Crystals that contain phosphorus and their calculated band gap and mean nearest-neighbour distance

We calculate the band gap and mean nearest-neighbour distance of 12 crystals that contain phosphorus with r2SCAN, using the unnamed plane-wave code, and collect the values in the table below.

| crystal | structure | band gap (eV) | mean nearest-neighbour distance (Å) |
|---|---|---|---|
| Al3GaIn2P6 | P3m1 | 1.5 | 2.3973 |
| Sr2NiCuP2 | P-6m2 | 0.0 | 2.5917 |
| CdP4 | P2_1/c | 0.6 | 2.2761 |
| ZnSnP2 | P-4m2 | 0.9 | 2.4125 |
| Ga6Sb3AsP2 | P31m | 0.0 | 2.4572 |
| Ga3CuP2Te2 | P-4m2 | 0.6 | 2.4480 |
| ZrP2S6 | P4_2/m | 1.9 | 2.0828 |
| Zr3Sn3P5N3 | P-6 | 0.3 | 2.2245 |
| Al2PN | Ima2 | 0.0 | 2.0339 |
| InB3P2N2 | Cm | 0.0 | 1.6850 |
| Mo3AsP2 | P-62c | 0.0 | 2.4690 |
| Al2In2As3P | P1 | 1.4 | 2.4727 |

The mean nearest-neighbour distance ranges from 1.6850 Å for InB3P2N2 to 2.5917 Å for Sr2NiCuP2. In this table, the band gap does not follow the mean nearest-neighbour distance in any clear way. Ga3CuP2Te2 and Al2In2As3P have nearly the same mean nearest-neighbour distance, 2.4480 Å and 2.4727 Å, but their band gap differs clearly: 0.6 eV against 1.4 eV.

Calculations of this kind do not show whether all of these crystals can be made, and some of them exist only on paper.